Computed Young's modulus and Debye temperature for crystals that contain oxygen

Listed below are the Young's modulus and Debye temperature of 10 crystals that contain oxygen, as calculated with SevenNet-l3i5 using SevenNet.

| crystal | Young's modulus (GPa) | elastic Debye temperature (K) |
|---|---|---|
| SbNO (I2_12_12_1) | 29.04 | 201 |
| ScGaP2O8 (P-4) | 33.76 | 308 |
| Li3La2YO6 (C2/m) | 65.50 | 322 |
| SrAl2Ge2O8 (P-3) | 90.79 | 423 |
| Ba3CdFe2O6 (C2/m) | 112.07 | 351 |
| ZrSiN2O (Cc) | 120.44 | 480 |
| MgZnSi2GeO8 (Cm) | 142.44 | 560 |
| MgSc4ZnO8 (F-43m) | 175.26 | 605 |
| Sr2TiNbO6 (P4/mmm) | 208.63 | 554 |
| CsLiTa2O6 (P4/mmm) | 247.14 | 504 |

The Young's modulus ranges from 29.04 GPa for SbNO to 247.14 GPa for CsLiTa2O6. Where the Young's modulus is higher, the Debye temperature is mostly higher too. One deviation from the trend is found when CsLiTa2O6 is compared with MgZnSi2GeO8: with a higher Young's modulus (247.14 GPa against 142.44 GPa), CsLiTa2O6 nevertheless has a Debye temperature that is lower (504 K against 560 K).